Here are the longitudinal speed of sound and elastic constant C12 I calculated for 14 crystals of space group R-3m, using PET-OMat-S as implemented in UPET 0.3.1.

```
crystal	longitudinal speed of sound (km/s)	C12 (GPa)
ZrTaGe2	4.539	80.20
ZnPbTe2	2.791	39.91
ZrHf3N4	5.960	150.09
Al2Co2Cu	5.751	109.79
Ni4Pt	5.324	155.12
NbWSi2	5.407	103.22
Ni4CuAgSn2	4.250	114.17
SrCoF6	4.098	43.85
AlNiCu2	5.379	100.04
InBiN2	4.863	104.94
CoIrSi4	5.698	110.65
Ta2Re3	4.903	201.83
K4CdAs2	3.055	7.47
LaMg2Pd9	4.224	99.84
```

The longitudinal speed of sound follows the elastic constant C12 fairly well, in the sense that crystals whose elastic constant C12 is higher mostly have a higher longitudinal speed of sound too. Ni4CuAgSn2 and AlNiCu2 go against the trend. With an elastic constant C12 of 114.17 GPa, Ni4CuAgSn2 lies above AlNiCu2 at 100.04 GPa, while its longitudinal speed of sound is lower, at 4.250 km/s against 5.379 km/s. Ta2Re3 comes out with the highest elastic constant C12 in the table (201.83 GPa), and K4CdAs2 with the lowest elastic constant C12 (7.47 GPa).